Computed values for crystals that contain gold: density, mean nearest-neighbour distance and formation energy

For 11 crystals that contain gold I ran HSE06 calculations in the unnamed code. The table shows the resulting density, mean nearest-neighbour distance and formation energy. The mean atomic mass isn't a calculated result. It follows directly from the formula.

| crystal | structure | density (g/cm³) | mean atomic mass (u) | mean nearest-neighbour distance (Å) | formation energy (eV/atom) |
|---|---|---|---|---|---|
| AuSi4 | Ccce | 6.394 | 61.86 | 2.4545 | 0.3623 |
| Au5Pt3 | R-3m | 19.684 | 196.26 | 2.8340 | 0.0185 |
| Au7Sn | Fm-3m | 17.076 | 187.19 | 2.9527 | -0.0093 |
| InAu4Sn2Sb | I4/mmm | 11.338 | 157.73 | 2.8363 | -0.0551 |
| InAu6Bi5 | R32 | 12.909 | 195.13 | 2.8642 | -0.0608 |
| InCuAu2 | I4/mmm | 13.845 | 143.08 | 2.8472 | -0.1492 |
| In3Au2 | P-3m1 | 10.519 | 147.68 | 2.8357 | -0.1912 |
| CaCuAuSn2 | P2/c | 7.736 | 107.60 | 2.7567 | -0.4103 |
| Al4AgAu2Pt | P2_1 | 9.937 | 100.60 | 2.5413 | -0.5140 |
| BaAl2AuGe | I4mm | 6.855 | 92.18 | 2.7609 | -0.5844 |
| AlInAu2O4 | R-3m | 9.678 | 74.97 | 2.0473 | -1.3665 |

Crystals with a higher mean atomic mass mostly have a higher density as well, though not in every case. It doesn't hold for every pair. For InAu4Sn2Sb I get a mean atomic mass of 157.73 u and a density of 11.338 g/cm³, for InCuAu2 a mean atomic mass of 143.08 u and a density of 13.845 g/cm³, so InAu4Sn2Sb has the higher mean atomic mass but its density is lower.

The heavier atoms would make InAu4Sn2Sb denser than InCuAu2, but the extra room reverses that: 23.102 Å³ per atom for InAu4Sn2Sb, against 17.160 Å³ for InCuAu2. Au5Pt3 and InAu6Bi5 are a good example that a similar mean atomic mass doesn't mean a similar density. The mean atomic mass values are 196.26 u and 195.13 u, the density values 19.684 g/cm³ and 12.909 g/cm³. Au5Pt3 has the highest density in the table at 19.684 g/cm³, and AuSi4 has the lowest density at 6.394 g/cm³. Keep in mind that these calculations say nothing about whether every crystal here can be made. Some are only hypothetical.